Point defects in crystals that contain oxygen: maximum atomic spin moment and maximum gap near the Fermi level

The table below gives the calculated maximum atomic spin moment and maximum gap near the Fermi level of 11 point defects in crystals that contain oxygen, obtained with MS2 in VASP 6.6.1. All structures were relaxed with r2SCAN before these calculations.

| crystal | crystal structure | defect | max. spin moment of an atom (μB) | max. gap near the Fermi level (eV) |
|---|---|---|---|---|
| MgCr4CoO8 | F-43m | 12.5% N | 2.8 | 0.6 |
| Ba2HfTiO6 | Fm-3m | V-doped, cell of 40 atoms | 1.0 | 1.6 |
| Ca2SnO4 | Pbam | C-doped, cell of 56 atoms | 0.8 | 1.6 |
| BaSr2Ti3O9 | P-3m1 | Ti vacancy (site 1 of 2), cell of 29 atoms | 0.6 | 1.0 |
| Zr3HfO8 | Pmm2 | 6.25% N | 0.5 | 1.9 |
| LaY2Sc3O9 | Cm | Ca-doped, cell of 30 atoms | 0.5 | 3.3 |
| WO3 | Cmcm | H interstitial, cell of 33 atoms | 0.4 | 1.4 |
| Mg2GeO4 | spinel | Mg vacancy, cell of 27 atoms | 0.3 | 2.8 |
| CaSeO4 | I4_1/a | Ca vacancy, cell of 23 atoms | 0.3 | 3.6 |
| MgZn2O3 | P-3m1 | Zn vacancy, cell of 23 atoms | 0.3 | 2.1 |
| CaCO3 | R-3c | Ca vacancy, cell of 39 atoms | 0.1 | 5.5 |

On the whole, the maximum gap near the Fermi level is smaller where the maximum atomic spin moment is larger. One exception is V-doped Ba2HfTiO6, whose maximum atomic spin moment of 1.0 μB is larger than the 0.6 μB of the Ti vacancy in BaSr2Ti3O9, whilst its maximum gap near the Fermi level, 1.6 eV, is larger than 1.0 eV. A second case of this kind involves Ca-doped LaY2Sc3O9 and the Zn vacancy in MgZn2O3: with a maximum atomic spin moment of 0.5 μB against 0.3 μB, Ca-doped LaY2Sc3O9 has the larger maximum atomic spin moment of the two, but a maximum gap near the Fermi level of 3.3 eV, which is larger than the 2.1 eV found for the Zn vacancy in MgZn2O3. The maximum gap near the Fermi level ranges from 0.6 eV for MgCr4CoO8 with 12.5% N to 5.5 eV for the Ca vacancy in CaCO3. Averaged over the 3 crystals that contain calcium, the maximum gap near the Fermi level is 3.6 eV. For the others it is 1.8 eV.